For 10 crystals of four elements, we collect here the formation energy and degree of spin polarisation near the Fermi level as calculated with PBE using SIESTA.

| crystal | structure | formation energy (eV/atom) | degree of spin polarisation (%) |
|---|---|---|---|
| Cd2Fe3Ni3C2 | P4mm | 0.07 | 24.13 |
| Cd2Co6CN | P4/mmm | 0.04 | 59.97 |
| Mn3Cd2Ni3C2 | P4mm | 0.02 | 8.20 |
| MnFeCo2Ni4 | Pmm2 | -0.06 | 39.39 |
| ScMnIn2Ni4 | R-3m | -0.24 | 23.80 |
| KNaCo4Se4 | C2/m | -0.35 | 28.21 |
| Nb3CrC2N2 | P-6m2 | -0.66 | 18.52 |
| ZrHfCr3N5 | Imm2 | -1.17 | 2.16 |
| KScFe2O4 | P4/mmm | -1.91 | 55.22 |
| KTi2TaO6 | P4mm | -2.65 | 69.73 |

We find no consistent pattern linking the formation energy to the degree of spin polarisation near the Fermi level in this table. Of the crystals in the table, 3 contain potassium. Their mean formation energy is -1.64 eV/atom, against -0.29 eV/atom for the others.